### Point defects in crystals that contain gold compared by substitution energy and distance to the site's neighbours

For 10 point defects in crystals that contain gold, the substitution energy and distance to the site's neighbours listed here come from calculations with PET-OMat-S, carried out in UPET 0.3.1.

```
crystal     crystal structure                                                               defect  substitution energy (eV)  mean distance to neighbours (Å)
Au2P3                    C2/m                                            C-doped, cell of 30 atoms                     1.592                            1.818
AuBr                     Fddd    Se-doped, +2% biaxial strain in the (110) plane, cell of 32 atoms                     0.938                            2.372
Au2PdSn3                 R-3c                                           Ni-doped, cell of 24 atoms                     0.761                            2.739
Au2PbP2                  Cmcm                                           Cd-doped, cell of 30 atoms                     0.638                            2.562
Au2S                    Pn-3m                                            P-doped, cell of 24 atoms                     0.582                            2.284
Au                        hcp                                           Ni-doped, cell of 36 atoms                     0.288                            2.875
AuPd                     R-3m   Pt-doped, +1% biaxial strain in the (0001) plane, cell of 32 atoms                     0.190                            2.851
InAu2Bi                 P-6m2                                           Al-doped, cell of 32 atoms                     0.098                            2.767
SrAuAs                   Cmcm  Te-doped, +3% biaxial strain in the (10-10) plane, cell of 24 atoms                    -0.211                            2.862
Zn2AuPtGe2                R3m                                           Al-doped, cell of 24 atoms                    -0.693                            2.843
```

In most cases, the crystals with the larger distance to the site's neighbours turn out to be the ones with the lower substitution energy. The trend does not always hold. Ni-doped Au has a larger distance to the site's neighbours than Al-doped Zn2AuPtGe2 (2.875 Å against 2.843 Å), yet its substitution energy is higher: 0.288 eV compared with -0.693 eV. Close as Ni-doped Au and Al-doped Zn2AuPtGe2 are in distance to the site's neighbours (2.875 Å and 2.843 Å), they stand well apart in substitution energy: 0.288 eV for Ni-doped Au, -0.693 eV for Al-doped Zn2AuPtGe2. The defects considered here are neutral, and their energies refer to atoms exchanged with the pure elements.